**Point defects in crystals that contain tin: distance to the site's neighbours and change in volume per atom**

The distance to the site's neighbours and change in volume per atom given here for 10 point defects in crystals that contain tin are computed values. They come from MACE-MPA-0 calculations carried out with MACE 0.3.16.

```
crystal      crystal structure                      defect  mean distance to neighbours (Å)  change in volume (%)
Zr3Sn                    Pm-3n   Y-doped, cell of 32 atoms                             3.29                  0.88
La3Ag4Sn4                 Immm   Y-doped, cell of 33 atoms                             3.28                 -0.95
Sn3Te2Se                 P-3m1   P-doped, cell of 24 atoms                             2.90                 -1.74
GeSn5                       Cm  Sb-doped, cell of 24 atoms                             2.88                  0.18
Si5GeSn2                   R3m                       5% Ga                             2.60                  0.27
Sn4Se3S5                   R3m  Al-doped, cell of 24 atoms                             2.54                 -1.71
ZrSn3S8                   R-3m                    8.33% Ga                             2.52                 -1.23
CdAg2SnSeS3                 Cm  Mg-doped, cell of 32 atoms                             2.52                 -0.17
Si2Ge3Sn                    Cm                    8.33% Al                             2.52                  0.65
BeAg2SnS4                  I-4  In-doped, cell of 32 atoms                             2.50                 -0.02
```

The distance to the site's neighbours of Y-doped Zr3Sn is the largest in this set, at 3.29 Å. At the other end, In-doped BeAg2SnS4 has a distance to the site's neighbours of 2.50 Å. Distance to the site's neighbours and change in volume per atom show no clear relation in this table. Y-doped Zr3Sn and Y-doped La3Ag4Sn4 have nearly the same distance to the site's neighbours, at 3.29 Å and 3.28 Å. Their changes in volume per atom differ clearly, at 0.88 % and -0.95 %.